For 11 crystals that contain zinc, the table gives the formation energy and elastic constant C33 as calculated with MACE-MPA-0. The calculations were run in MACE 0.3.16.

| crystal | structure | formation energy (eV/atom) | C33 (GPa) |
|---|---|---|---|
| ZnHgSe2 | P3m1 | -0.4365 | 92 |
| V4ZnC3 | P6_3/mmc | -0.4724 | 415 |
| Hf2ZnPt | P4mm | -0.5770 | 162 |
| Mg2ZnPt3 | R-3m | -0.6660 | 232 |
| Mg3Zn2CdSe6 | P3m1 | -0.9621 | 85 |
| Mg3Zn2CdSe6 | P31m | -0.9739 | 81 |
| EuZnSe2 | R-3m | -1.1628 | 94 |
| Zn2CdSnO4 | P3m1 | -1.2929 | 168 |
| ZnCdO2 | P3m1 | -1.3140 | 181 |
| ZnSiBi2O6 | R3 | -1.7897 | 135 |
| Mg2Zn2SnO5 | R3m | -1.9149 | 197 |

Knowing the formation energy of a crystal in this set says little about its elastic constant C33. The elastic constant C33 ranges from 81 GPa for Mg3Zn2CdSe6 (P31m) to 415 GPa for V4ZnC3.